Below are 12 point defects in crystals that contain tellurium. For each one the maximum shift of a host atom, maximum gap near the Fermi level and outward shift of the neighbours were calculated with r2SCAN, using VASP 6.6.1.

```json
[
  {"crystal": "MgCdTe2", "crystal structure": "P3m1", "defect": "Te vacancy (next to 3 Cd and 1 Mg), cell of 35 atoms", "max. shift of a host atom (Å)": 1.44, "max. gap near the Fermi level (eV)": 1.6, "mean outward shift of neighbours (Å)": -0.187},
  {"crystal": "MgCd4Te2Se3", "crystal structure": "Cm", "defect": "Se vacancy (next to 4 Cd), cell of 29 atoms", "max. shift of a host atom (Å)": 0.87, "max. gap near the Fermi level (eV)": 1.7, "mean outward shift of neighbours (Å)": -0.183},
  {"crystal": "Zn3Cd3Te5Se", "crystal structure": "P3m1", "defect": "Cd-on-Te antisite (site 5 of 5), cell of 36 atoms", "max. shift of a host atom (Å)": 0.86, "max. gap near the Fermi level (eV)": 0.5, "mean outward shift of neighbours (Å)": -0.065},
  {"crystal": "Ge4Te3S", "crystal structure": "Pm", "defect": "Ge-on-Te antisite (site 3 of 3), cell of 32 atoms", "max. shift of a host atom (Å)": 0.59, "max. gap near the Fermi level (eV)": 0.4, "mean outward shift of neighbours (Å)": -0.272},
  {"crystal": "Mg2Cd3Te5", "crystal structure": "R3m", "defect": "Te vacancy (site 3 of 5), cell of 29 atoms", "max. shift of a host atom (Å)": 0.53, "max. gap near the Fermi level (eV)": 1.3, "mean outward shift of neighbours (Å)": -0.266},
  {"crystal": "GeSb2Te2Se2", "crystal structure": "–", "defect": "Te vacancy (3-fold site), sheet, cell of 27 atoms", "max. shift of a host atom (Å)": 0.40, "max. gap near the Fermi level (eV)": 0.6, "mean outward shift of neighbours (Å)": -0.162},
  {"crystal": "Ge7Te6Se", "crystal structure": "R3", "defect": "Ge-on-Te antisite (site 2 of 2), cell of 28 atoms", "max. shift of a host atom (Å)": 0.31, "max. gap near the Fermi level (eV)": 0.4, "mean outward shift of neighbours (Å)": -0.215},
  {"crystal": "Zn2TeSe", "crystal structure": "R3m", "defect": "Zn vacancy (next to 3 Se and 1 Te), cell of 27 atoms", "max. shift of a host atom (Å)": 0.22, "max. gap near the Fermi level (eV)": 1.6, "mean outward shift of neighbours (Å)": -0.046},
  {"crystal": "Sc2GeTe4", "crystal structure": "I-4m2", "defect": "Ge-on-Sc antisite (site 2 of 2), cell of 35 atoms", "max. shift of a host atom (Å)": 0.20, "max. gap near the Fermi level (eV)": 0.7, "mean outward shift of neighbours (Å)": 0.026},
  {"crystal": "Pb3TeSe2", "crystal structure": "P2/m", "defect": "Pb vacancy (site 4 of 4), cell of 23 atoms", "max. shift of a host atom (Å)": 0.20, "max. gap near the Fermi level (eV)": 0.8, "mean outward shift of neighbours (Å)": 0.068},
  {"crystal": "Zn6Te5Se", "crystal structure": "P31m", "defect": "Zn vacancy (site 3 of 3), cell of 35 atoms", "max. shift of a host atom (Å)": 0.15, "max. gap near the Fermi level (eV)": 1.6, "mean outward shift of neighbours (Å)": -0.128},
  {"crystal": "Mg3Cd3Te5Se", "crystal structure": "P3m1", "defect": "Cd-on-Mg antisite (site 1 of 3), cell of 36 atoms", "max. shift of a host atom (Å)": 0.06, "max. gap near the Fermi level (eV)": 1.2, "mean outward shift of neighbours (Å)": 0.043}
]
```

Now group the crystals. Those that contain germanium number 4. Their maximum gap near the Fermi level averages 0.5 eV, against 1.3 eV for the others. Compare the outward shift of the neighbours with the maximum gap near the Fermi level. No clear pattern appears.